For 17 crystals of three elements, the longitudinal speed of sound and maximum zone-centre phonon frequency without LO shift were calculated with MACE-MPA-0 using MACE 0.3.16. The results are collected in the following table. No calculation is involved in the mean atomic mass, which is fixed by the chemical formula.

```json
[
  {"crystal": "NbSiC2", "structure": "R3m", "mean atomic mass (u)": 36.25, "longitudinal speed of sound (km/s)": 7.242, "max. phonon at Γ, no LO shift (cm⁻¹)": 607.42},
  {"crystal": "TiNbC2", "structure": "P4/mmm", "mean atomic mass (u)": 41.20, "longitudinal speed of sound (km/s)": 9.383, "max. phonon at Γ, no LO shift (cm⁻¹)": 566.42},
  {"crystal": "Ni3RuSi8", "structure": "Cmmm", "mean atomic mass (u)": 41.82, "longitudinal speed of sound (km/s)": 6.457, "max. phonon at Γ, no LO shift (cm⁻¹)": 354.80},
  {"crystal": "TiNb3N4", "structure": "Pm-3m", "mean atomic mass (u)": 47.83, "longitudinal speed of sound (km/s)": 7.501, "max. phonon at Γ, no LO shift (cm⁻¹)": 450.90},
  {"crystal": "MgCu4P2", "structure": "P4_2/mnm", "mean atomic mass (u)": 48.63, "longitudinal speed of sound (km/s)": 5.037, "max. phonon at Γ, no LO shift (cm⁻¹)": 339.62},
  {"crystal": "Ba3Ga2O6", "structure": "I4/mmm", "mean atomic mass (u)": 58.86, "longitudinal speed of sound (km/s)": 5.013, "max. phonon at Γ, no LO shift (cm⁻¹)": 556.34},
  {"crystal": "Co3IrSi4", "structure": "R3", "mean atomic mass (u)": 60.17, "longitudinal speed of sound (km/s)": 6.820, "max. phonon at Γ, no LO shift (cm⁻¹)": 414.49},
  {"crystal": "PbSb2O6", "structure": "R-3m", "mean atomic mass (u)": 60.75, "longitudinal speed of sound (km/s)": 4.957, "max. phonon at Γ, no LO shift (cm⁻¹)": 778.13},
  {"crystal": "TaNb4C5", "structure": "C2/m", "mean atomic mass (u)": 61.26, "longitudinal speed of sound (km/s)": 8.127, "max. phonon at Γ, no LO shift (cm⁻¹)": 648.67},
  {"crystal": "SrHfO3", "structure": "cubic perovskite", "mean atomic mass (u)": 62.82, "longitudinal speed of sound (km/s)": 6.344, "max. phonon at Γ, no LO shift (cm⁻¹)": 569.38},
  {"crystal": "ZrWS4", "structure": "I-4", "mean atomic mass (u)": 67.22, "longitudinal speed of sound (km/s)": 2.481, "max. phonon at Γ, no LO shift (cm⁻¹)": 376.50},
  {"crystal": "Eu2ZnAl3", "structure": "R-3m", "mean atomic mass (u)": 75.04, "longitudinal speed of sound (km/s)": 4.415, "max. phonon at Γ, no LO shift (cm⁻¹)": 264.80},
  {"crystal": "Y3Zn2Cu", "structure": "P4/mmm", "mean atomic mass (u)": 76.84, "longitudinal speed of sound (km/s)": 4.284, "max. phonon at Γ, no LO shift (cm⁻¹)": 134.76},
  {"crystal": "Co2NiPt", "structure": "Cmmm", "mean atomic mass (u)": 92.91, "longitudinal speed of sound (km/s)": 5.489, "max. phonon at Γ, no LO shift (cm⁻¹)": 249.83},
  {"crystal": "TaCrCo", "structure": "P3m1", "mean atomic mass (u)": 97.29, "longitudinal speed of sound (km/s)": 4.756, "max. phonon at Γ, no LO shift (cm⁻¹)": 204.41},
  {"crystal": "Ag3I2Br", "structure": "P-3m1", "mean atomic mass (u)": 109.55, "longitudinal speed of sound (km/s)": 2.697, "max. phonon at Γ, no LO shift (cm⁻¹)": 113.40},
  {"crystal": "FeNi3Pt4", "structure": "P-4m2", "mean atomic mass (u)": 126.53, "longitudinal speed of sound (km/s)": 4.718, "max. phonon at Γ, no LO shift (cm⁻¹)": 235.58}
]
```

Among the entries, TiNbC2 has the highest longitudinal speed of sound, at 9.383 km/s, and ZrWS4 has the lowest longitudinal speed of sound, at 2.481 km/s. The data suggest an inverse link between mean atomic mass and longitudinal speed of sound, in the sense that a lower longitudinal speed of sound is mostly found together with a higher mean atomic mass. Against this tendency, TaNb4C5 has a higher mean atomic mass than Ni3RuSi8 (61.26 u and 41.82 u) but a higher longitudinal speed of sound (8.127 km/s and 6.457 km/s). Separating out the 3 crystals that contain carbon gives a mean longitudinal speed of sound of 8.251 km/s for this subset and 5.069 km/s for the others. A similar mean atomic mass does not imply a similar longitudinal speed of sound. For PbSb2O6 and TaNb4C5, the mean atomic mass is 60.75 u and 61.26 u, respectively, while the longitudinal speed of sound is 4.957 km/s and 8.127 km/s.